# Point defects in crystals that contain strontium and their outward shift of the neighbours and maximum shift of a host atom

The table lists 16 point defects in crystals that contain strontium. For each, it gives the outward shift of the neighbours and maximum shift of a host atom. All values were calculated with MACE-MPA-0 in MACE.

```
crystal     crystal structure                                                     defect  mean outward shift of neighbours (Å)  max. shift of a host atom (Å)
Sr2CaTa3O9             P4/mmm                  O vacancy (site 1 of 4), cell of 29 atoms                                 -0.35                           0.35
SrZnSbF                P4/nmm                        Zn-on-Sb antisite, cell of 32 atoms                                 -0.15                           0.15
Sr2CuO3                  Immm                 O vacancy (next to 2 Cu), cell of 29 atoms                                 -0.09                           0.18
SrCaCd4P4                C2/m  P vacancy (next to 2 Ca, 4 Cd and 1 Sr), cell of 29 atoms                                 -0.08                           0.31
Ba2SrP2O8                R-3m                        Sr-on-Ba antisite, cell of 26 atoms                                 -0.03                           0.08
SrAu2                  P6/mmm                               Sr vacancy, cell of 35 atoms                                  0.01                           0.09
BaSrBiCl               P4/mmm                               Bi vacancy, cell of 31 atoms                                  0.04                           0.07
Sr2VGaO6                Fm-3m                               Sr vacancy, cell of 39 atoms                                  0.06                           0.10
Sr2HfTiO6                I4/m                               Hf vacancy, cell of 39 atoms                                  0.07                           0.19
Sr2AlMoO6               Fm-3m                               Sr vacancy, cell of 39 atoms                                  0.08                           0.08
SrLaGaO4                 I4mm                        Sr-on-La antisite, cell of 35 atoms                                  0.09                           0.20
SrHfO3                   Pnma                               Hf vacancy, cell of 39 atoms                                  0.11                           0.36
SrFe2P4O14                P-1                 Fe vacancy (site 2 of 2), cell of 41 atoms                                  0.12                           0.37
SrSiO3       cubic perovskite                                O vacancy, cell of 39 atoms                                  0.13                           0.13
SrCuP                P6_3/mmc                         Cu-on-P antisite, cell of 24 atoms                                  0.15                           0.15
Sr2SbCl                  P3m1                 Sr vacancy (6-fold site), cell of 35 atoms                                  0.48                           0.86
```

Compare the outward shift of the neighbours with the maximum shift of a host atom. No clear pattern appears. Among these crystals, the Sr vacancy in Sr2SbCl has the largest outward shift of the neighbours. The O vacancy in Sr2CaTa3O9 has the smallest one.